We calculated the electron affinity, band gap and ionisation energy of 7 films that contain zirconium with r2SCAN in VASP 6.6.1. The table reports the results. The structures used here come from an earlier relaxation with PBEsol.

| crystal | crystal structure | film | electron affinity (eV) | band gap (eV) | ionisation energy (eV) |
|---|---|---|---|---|---|
| SrZrO3(100) | Pnma | 11.6 Å | 2.0 | 4.1 | 6.1 |
| Zr4HfO10(101) | I4/m | 8.5 Å | 2.2 | 4.4 | 6.6 |
| ZrTiS4(010) | P2_1/m | 5.5 Å | 5.7 | 0.7 | 6.3 |
| ZrO2(100) | – | 8 Å, O at the surface | 3.6 | 4.0 | 7.6 |
| ZrGeTe4(110) | Cmc2_1 | 3.8 Å | 3.9 | 1.3 | 5.2 |
| ZrPtGe(110) | half-Heusler | 10.8 Å | 3.8 | 0.2 | 4.1 |
| Zr3Sn3Te2S10(110) | – | 8 Å, Te at the surface | 5.3 | 0.5 | 5.8 |

Crystals with a higher ionisation energy tend to have a larger band gap as well. ZrTiS4(010) and SrZrO3(100) form an exception. The ionisation energy of ZrTiS4(010) (6.3 eV) is higher than that of SrZrO3(100) (6.1 eV). Even so, the band gap of ZrTiS4(010) (0.7 eV) is smaller than that of SrZrO3(100) (4.1 eV). The 3 crystals that contain oxygen have a mean ionisation energy of 6.8 eV. The others average 5.3 eV.